**Calculated density and volume per atom of elemental crystals**

The table lists 20 elemental crystals with their density and volume per atom, all calculated with r2SCAN in VASP.

| crystal | structure | density (g/cm³) | volume per atom (Å³) |
|---|---|---|---|
| Rb | Cmcm | 1.53 | 92.8 |
| K | P6/mmm | 0.85 | 76.5 |
| La | bcc | 5.98 | 38.6 |
| Na | P-3m1 | 1.01 | 37.8 |
| I | fcc | 5.96 | 35.3 |
| Tl | Cmce | 10.06 | 33.7 |
| Bi | hcp | 11.26 | 30.8 |
| Tl | P6/mmm | 11.16 | 30.4 |
| Se | R-3 | 4.41 | 29.7 |
| Hg | P6/mmm | 12.17 | 27.4 |
| Mg | P6/mmm | 1.63 | 24.8 |
| Mg | Cmce | 1.70 | 23.8 |
| Zr | hcp | 6.45 | 23.5 |
| Mg | P2_1/m | 1.80 | 22.4 |
| Hf | I4/mmm | 13.25 | 22.4 |
| Nb | P6/mmm | 8.02 | 19.2 |
| Zn | Pm-3m | 6.04 | 18.0 |
| H | I4/mmm | 0.11 | 15.6 |
| Zn | I4/mmm | 7.55 | 14.4 |
| H | P4/mmm | 0.21 | 7.8 |

The volume per atom is largest for Rb (92.8 Å³) and smallest for H (P4/mmm) (7.8 Å³). There is no clear connection here between the volume per atom and the density. The density of a crystal follows from two numbers: the mean atomic mass in u and the volume per atom in Å³. Their ratio, times 1.6605, is the density in g/cm³.